Band gap and layer spacing of sheets that contain tin: Calculated Values

For 13 sheets that contain tin, the band gap and layer spacing were calculated with r2SCAN+D3(BJ) using VASP 6.6.1, and the table gives the results.

| crystal | form | band gap (eV) | layer spacing (Å) |
|---|---|---|---|
| CuSnO2 | 3 layers | 0.0 | 4.499 |
| Pt2SnSe4S2 | 2 layers | 1.5 | 5.921 |
| VSn2Se6 | 2 layers | 0.0 | 5.951 |
| SnS2 | parallel, S over a deeper S | 1.9 | 5.978 |
| TaSnSe2S2 | 2 layers | 0.0 | 5.991 |
| VSnSe4 | 2 layers | 0.0 | 6.027 |
| ZrSnSe4 | 2 layers | 0.0 | 6.220 |
| SnSe2 | parallel, Se over a deeper Se | 1.0 | 6.243 |
| SnTeS | 5 layers | 0.0 | 6.295 |
| HfSnTe2S2 | 2 layers | 0.0 | 6.547 |
| HfSnTe2Se2 | 2 layers | 0.0 | 6.660 |
| SnPbI6 | 2 layers | 1.1 | 6.729 |
| GeSnBi4Te8 | 2 layers | 0.0 | 14.371 |

GeSnBi4Te8 has the largest layer spacing, 14.371 Å, while CuSnO2 has the smallest, 4.499 Å. The layer spacing and the band gap vary here without an evident connection.

Pt2SnSe4S2 and VSn2Se6 have nearly the same layer spacing, 5.921 Å and 5.951 Å, but clearly different band gaps: 1.5 eV and 0.0 eV. Split by whether they contain tellurium, the crystals differ in mean layer spacing: 8.468 Å for those 4, 5.951 Å for the others.